### Outward shift of the neighbours, maximum shift of a host atom, maximum gap near the Fermi level and defect formation energy across a set of point defects in crystals that contain silicon

The table below lists the outward shift of the neighbours, maximum shift of a host atom, maximum gap near the Fermi level and defect formation energy of 11 point defects in crystals that contain silicon, all calculated with PBE in VASP.

\begin{tabular}{lrrrrrr}
\hline
crystal & crystal structure & defect & mean outward shift of neighbours (Å) & max. shift of a host atom (Å) & max. gap near the Fermi level (eV) & defect formation energy (eV) \\
\hline
Si2GeN4 & Pm & Si-on-Ge antisite (site 2 of 2), cell of 28 atoms & -0.079 & 0.1 & 3.490 & -2.511 \\
SiO2 & P2\_13 & O vacancy (site 2 of 2), cell of 23 atoms & -0.349 & 0.9 & 5.553 & 1.022 \\
SiC & I-4m2 & Si-on-C antisite, −1.2\% biaxial strain in the (001) plane, cell of 32 atoms & 0.257 & 0.3 & 0.363 & 3.946 \\
SiS2 & I-42d & Si vacancy, cell of 29 atoms & -0.488 & 0.9 & 2.283 & 4.156 \\
MgZnSi2N4 & Pc & N vacancy (site 4 of 4), cell of 31 atoms & 0.024 & 0.1 & 1.678 & 5.051 \\
Mg4SiSnO8 & F-43m & Sn-on-Mg antisite, cell of 28 atoms & 0.159 & 0.4 & 1.394 & 5.185 \\
ZrSiO4 & F-43m & O vacancy, cell of 23 atoms & -0.305 & 0.3 & 3.224 & 5.847 \\
Si5GeN8 & I-4 & Si-on-N antisite (next to 3 Si), cell of 28 atoms & 0.347 & 0.5 & 1.970 & 6.954 \\
HfSiC2 & P3m1 & Hf vacancy (site 3 of 3), cell of 35 atoms & 0.115 & 0.1 & 0.534 & 7.877 \\
SiGeN2O & Cm & Ge vacancy, cell of 29 atoms & -0.003 & 0.3 & 2.623 & 9.588 \\
SnSiO4 & P-42\_1m & Si vacancy, cell of 23 atoms & 0.146 & 0.2 & 1.949 & 12.984 \\
\hline
\end{tabular}

Of the crystals in the table, the O vacancy in SiO2 has the largest maximum gap near the Fermi level, 5.553 eV, and the Si-on-C antisite in SiC has the smallest, 0.363 eV. In most cases, the crystal with the larger outward shift of the neighbours has the smaller maximum gap near the Fermi level. Compare the Si-on-N antisite in Si5GeN8 with the Hf vacancy in HfSiC2. Although the Si-on-N antisite in Si5GeN8 has the larger outward shift of the neighbours of the two (0.347 Å against 0.115 Å), its maximum gap near the Fermi level of 1.970 eV is larger than the 0.534 eV of the Hf vacancy in HfSiC2. The Si-on-Ge antisite in Si2GeN4 and the Si vacancy in SiS2 likewise do not follow the pattern, because the Si-on-Ge antisite in Si2GeN4 combines the larger outward shift of the neighbours (-0.079 Å versus -0.488 Å) with a maximum gap near the Fermi level that is larger (3.490 eV versus 2.283 eV).

The defect energies are for neutral defects, with atoms exchanged with the pure elements.